Here are the volume per atom and Young's modulus of 16 crystals of three elements, as obtained from PET-OMat-S calculations with UPET 0.3.1.

```
crystal,structure,volume per atom (Å³),Young's modulus (GPa)
Li2CrF6,P4_2/mnm,10.8,60.2
TaNb3N4,C2/c,10.9,449.2
Co4Ni3Cu5,Pmm2,11.2,180.9
Al2InN3,Cmc2_1,12.2,250.4
ScInN2,Amm2,12.3,269.8
NaNbO3,R3c,12.6,114.7
Cu2PdRh3,P-62m,13.7,172.1
FeAuSi2,Pmn2_1,14.3,160.1
GaIn2N3,Pm,14.6,173.4
HfSn3C4,P-43m,16.5,158.8
Pt8SiGe3,I4/mmm,16.8,151.4
MnZnS2,P-3m1,17.2,42.8
Mn4SbAs3,P-6m2,17.2,86.2
LuY2Cd3,P-3m1,25.9,70.2
BaAl2In2,Imm2,27.3,43.3
CsSrI3,cubic perovskite,54.4,13.7
```

CsSrI3 sits at the low end with a Young's modulus of 13.7 GPa, and TaNb3N4 at the high end with 449.2 GPa. The Young's modulus and the volume per atom tend to move in opposite directions in this table. GaIn2N3 and Li2CrF6 go against this: the Young's modulus of GaIn2N3 is higher (173.4 GPa against 60.2 GPa), yet its volume per atom is larger (14.6 Å³ against 10.8 Å³). The mean Young's modulus is 285.7 GPa among the 4 crystals that contain nitrogen and 104.5 GPa among the others.